The band gap, electron affinity, ionisation energy and layer spacing of 12 sheets that contain sulfur follow, all computed in the unnamed code with r2SCAN+D3(BJ)-ATM.

| crystal | form | band gap (eV) | electron affinity (eV) | ionisation energy (eV) | layer spacing (Å) |
|---|---|---|---|---|---|
| V2Pd3S8 | 2 layers | 1.52 | 5.40 | 6.92 | 6.574 |
| ZrHfSn2S8 | 2 layers | 1.61 | 5.31 | 6.92 | 5.988 |
| ZrHfS4 | 3 layers | 1.45 | 5.27 | 6.73 | 5.907 |
| SnS2 | 3 layers | 1.92 | 5.16 | 7.08 | 6.010 |
| BiSbS3 | 2 layers | 0.97 | 5.05 | 6.02 | 9.338 |
| ZrS3 | 2 layers | 1.49 | 4.80 | 6.29 | 8.971 |
| Li3AlGa2S6 | 3 layers | 2.66 | 4.42 | 7.08 | 5.145 |
| CaBiS2F | 2 layers | 0.82 | 4.21 | 5.03 | 13.772 |
| MoSeS | 2 layers | 1.33 | 4.14 | 5.47 | 6.496 |
| W2SeS3 | 2 layers | 1.56 | 4.13 | 5.69 | 6.495 |
| WS2 | 2 layers | 1.50 | 4.02 | 5.53 | 6.281 |
| GaS | 2 layers | 2.40 | 3.77 | 6.17 | 7.816 |

At the top in band gap stands Li3AlGa2S6 with 2.66 eV, at the bottom CaBiS2F with 0.82 eV. A larger band gap mostly goes with a higher ionisation energy. Exceptions exist, among them W2SeS3 and ZrHfS4. The band gap of W2SeS3 is larger (1.56 eV versus 1.45 eV), while its ionisation energy is lower (5.69 eV versus 6.73 eV). With almost equal band gaps (1.52 eV and 1.50 eV), V2Pd3S8 and WS2 still differ clearly in ionisation energy: 6.92 eV against 5.53 eV.